The table below lists the distance to the site's neighbours and change in volume per atom of 11 point defects in crystals that contain antimony, which I calculated with PET-MAD-S 1.6 in UPET.

| crystal | crystal structure | defect | mean distance to neighbours (Å) | change in volume (%) |
|---|---|---|---|---|
| AlB2Sb3 | Imm2 | Ge-doped, cell of 30 atoms | 2.6143 | 3.348 |
| Ag3Sb | Pmm2 | 16.7% Cd | 3.0508 | 2.740 |
| AlGaSbP | R3m | Se-doped, cell of 28 atoms | 2.6616 | 1.790 |
| WMoSb2P2 | Cm | 12.5% Te | 2.7097 | 0.250 |
| Al3InSbP3 | Pmm2 | Sn-doped, cell of 32 atoms | 2.5299 | 0.054 |
| GaSb | Cmc2_1 | 6.25% Sn, −1% biaxial strain in the (10-10) plane | 2.5910 | −0.018 |
| Zr3Ni3Sb4 | I-43d | Co-doped, cell of 40 atoms | 2.6297 | −0.096 |
| Ga4In2Sb5As | Pm | 20% Sn | 2.7328 | −0.321 |
| Sb | R-3m | Ge-doped, cell of 32 atoms | 3.0957 | −0.837 |
| In2SbP | P3m1 | 11.1% S | 2.6704 | −1.302 |
| Ga3SbAs2 | P3m1 | Si-doped, cell of 36 atoms | 2.3807 | −1.780 |

In this set, knowing the distance to the site's neighbours of a crystal tells me little about its change in volume per atom.